**A table of maximum zone-centre phonon frequency without LO shift, heat capacity at 300 K, lattice parameter a and elastic constant C13 for crystals of the CdI2 type**

For 11 crystals of the CdI2 type, the maximum zone-centre phonon frequency without LO shift, heat capacity at 300 K, lattice parameter a and elastic constant C13 given below were calculated with PBEsol in VASP.

| crystal | max. phonon at Γ, no LO shift (cm⁻¹) | isobaric heat capacity at 300 K (J/(K·mol of atoms)) | a (Å) | C13 (GPa) |
|---|---|---|---|---|
| V2C | 702.6 | 19 | 2.861 | 111.1 |
| Ta2C | 666.4 | 20 | 3.096 | 152.7 |
| Ag2H | 439.6 | 23 | 2.921 | 84.0 |
| BaSi2 | 415.9 | 23 | 4.036 | 34.3 |
| Al2Cu | 346.9 | 24 | 2.842 | 87.5 |
| PtRu2 | 265.3 | 25 | 2.695 | 159.9 |
| Ag2F | 261.2 | 25 | 2.941 | 90.8 |
| IrRu2 | 248.5 | 25 | 2.679 | 166.0 |
| CaGe2 | 228.3 | 24 | 4.004 | 32.8 |
| BaGe2 | 213.5 | 25 | 4.217 | 32.5 |
| PdTe2 | 184.6 | 25 | 4.034 | 48.4 |

The lowest elastic constant C13, 32.5 GPa, belongs to BaGe2, and the highest, 166.0 GPa, to IrRu2. The elastic constant C13 broadly decreases as the lattice parameter a increases across the table. One departure from this trend concerns Ta2C and Al2Cu. Although the lattice parameter a of Ta2C is larger (3.096 Å versus 2.842 Å), its elastic constant C13 is higher (152.7 GPa versus 87.5 GPa).